### Table of density of states near the Fermi level and work function for films with (010) faces

Below are the calculated density of states near the Fermi level and work function of 13 films with (010) faces. All values come from PBEsol calculations in GPAW. The structures used here had been relaxed with PBE in a previous step.

| crystal | crystal structure | film | DOS within 0.2 eV of the Fermi level (states/eV per atom) | work function (eV) |
|---|---|---|---|---|
| WSiGe(010) | Pmmn | 4.0 Å | 1.11 | 4.555 |
| VMoGe4(010) | P2_1/m | 3.4 Å | 1.25 | 4.552 |
| TaMo(010) | – | 9 Å, Ta at the surface | 0.83 | 4.744 |
| Zr3TiN2(010) | Amm2 | 3.8 Å | 0.87 | 3.557 |
| MoSiGe(010) | P2_1/m | 5.1 Å | 0.59 | 4.693 |
| Co2Rh(010) | Immm | 7.2 Å | 1.47 | 4.706 |
| HfTaSi(010) | Amm2 | 7.1 Å | 0.85 | 4.561 |
| TiTaSi4(010) | Amm2 | 7.1 Å | 0.48 | 4.727 |
| PtSi(010) | Pnma | 9.1 Å | 0.37 | 5.009 |
| HfTiSi2(010) | Pmc2_1 | 15.4 Å | 0.62 | 3.997 |
| WP2(010) | Cmc2_1 | 11.2 Å | 0.39 | 4.943 |
| BeAl2Ni3(010) | – | 12 Å, Al at the surface | 0.50 | 4.709 |
| Pd2SiGe(010) | Pmn2_1 | 11.6 Å | 0.48 | 4.749 |

Crystals with a higher density of states near the Fermi level mostly have a smaller work function. The tendency fails for Co2Rh(010) and HfTiSi2(010). Although Co2Rh(010) has the higher density of states near the Fermi level, 1.47 states/eV per atom against 0.62 states/eV per atom, its work function of 4.706 eV is larger than the 3.997 eV of HfTiSi2(010). Of the crystals in the table, 3 contain titanium. Their mean work function is 4.094 eV, while the others average 4.722 eV.